Crystals of space group P2_1/m and their calculated mean nearest-neighbour distance, formation energy and density

Calculated values of the mean nearest-neighbour distance, formation energy and density for 16 crystals of space group P2_1/m are summarized below. The calculations used PBEsol as implemented in VASP. The mean atomic mass in the table is not a result of the calculations but follows directly from the formula.

| crystal | mean nearest-neighbour distance (Å) | formation energy (eV/atom) | density (g/cm³) | mean atomic mass (u) |
|---|---|---|---|---|
| La2Si2O7 | 1.762 | -3.30 | 4.6 | 40.54 |
| BaHfAl2O6 | 1.869 | -2.95 | 5.7 | 46.58 |
| BaZrAl2O6 | 1.871 | -2.94 | 4.5 | 37.85 |
| BaTiAl2O6 | 1.858 | -2.84 | 4.1 | 33.52 |
| Ba2HI2F | 2.938 | -2.21 | 5.5 | 91.41 |
| Cs2ZnCl4 | 2.598 | -1.74 | 3.4 | 67.57 |
| Hf3CN2 | 2.247 | -1.71 | 13.7 | 95.92 |
| ZrSi2N4 | 1.783 | -1.23 | 3.9 | 29.06 |
| TaWMo2N2 | 2.139 | -0.59 | 13.5 | 97.45 |
| In6S7 | 2.598 | -0.55 | 5.2 | 70.26 |
| Pd4SiGe3 | 2.474 | -0.53 | 9.0 | 83.96 |
| NbWSi4 | 2.629 | -0.51 | 7.8 | 64.85 |
| YIn3N4 | 2.314 | -0.38 | 7.8 | 61.17 |
| Al3Ni | 2.518 | -0.25 | 4.1 | 34.91 |
| In6Te7 | 2.931 | -0.24 | 6.7 | 121.70 |
| HgSiSe | 2.565 | -0.01 | 7.7 | 102.55 |

Among these crystals, Hf3CN2 has the highest density, 13.7 g/cm³, and Cs2ZnCl4 the lowest, 3.4 g/cm³. As a rule, though not without exceptions, the crystals with the higher densities also show the higher mean atomic masses.

Compared with Ba2HI2F, YIn3N4 has a higher density (7.8 g/cm³ versus 5.5 g/cm³) but a mean atomic mass that is lower (61.17 u versus 91.41 u), contrary to the general tendency. For Ba2HI2F the mean atomic mass is higher than for YIn3N4, yet its density is lower. The reason is the volume per atom, which is 27.539 Å³ for Ba2HI2F and 12.993 Å³ for YIn3N4. As density is the mean atomic mass divided by this volume, the extra room taken by the atoms of Ba2HI2F more than offsets their greater mass. With almost equal densities (7.8 g/cm³ for NbWSi4, 7.7 g/cm³ for HgSiSe), the two crystals still differ distinctly in mean atomic mass: 64.85 u against 102.55 u. The 4 crystals that contain nitrogen have a mean density of 9.7 g/cm³, the others one of 5.7 g/cm³. For BaTiAl2O6 4.1 g/cm³, BaZrAl2O6 4.5 g/cm³, BaHfAl2O6 5.7 g/cm³, which varies one element down a group of the periodic table, each step raises the density. It should be kept in mind that these calculations do not establish whether every crystal listed can be made. Some exist only on paper.